We calculated the mean nearest-neighbour distance and surface energy of 15 films that contain titanium with PET-OMAD-S. The runs were done in UPET. The table below collects the results.

| crystal | crystal structure | film | mean nearest-neighbour distance (Å) | surface energy (J/m²) |
|---|---|---|---|---|
| Ti3AlN4(11-20) | P3m1 | 6.4 Å | 1.881 | 1.864 |
| YTi2S4I(101) | P4/mmm | 4.1 Å | 2.396 | 0.344 |
| TiTaAl4(010) | Amm2 | 3.9 Å | 2.709 | 1.942 |
| Ti2CN(010) | Cmmm | 10.6 Å | 2.071 | 1.704 |
| HfTiGe2(010) | P2_1/m | 9.5 Å | 2.584 | 1.651 |
| Ti2AlGa(110) | Pmmm | 4.6 Å | 2.693 | 1.793 |
| TiTa3(110) | Fm-3m | 9.3 Å | 2.745 | 2.318 |
| ZrTi7N4(010) | Amm2 | 3.5 Å | 2.021 | 2.242 |
| TiCu(101) | P4/nmm | 11.1 Å | 2.540 | 2.320 |
| Ti2Mo2CN(100) | I-4m2 | 6.4 Å | 2.015 | 2.114 |
| TiNbCN(11-20) | P3m1 | 4.4 Å | 2.025 | 2.472 |
| HfTiO4(100) | Pmma | 7.8 Å | 1.912 | 0.860 |
| TiSiGe(001) | C2/c | 8.6 Å | 2.516 | 1.790 |
| Hf3TiCN3(110) | P4mm | 9.0 Å | 2.142 | 1.486 |
| TiTa2NbC4(11-20) | R3m | 6.3 Å | 2.076 | 3.598 |

The surface energy and the mean nearest-neighbour distance show no clear relation in this table. The mean nearest-neighbour distance spans from 1.881 Å for Ti3AlN4(11-20) to 2.745 Å for TiTa3(110).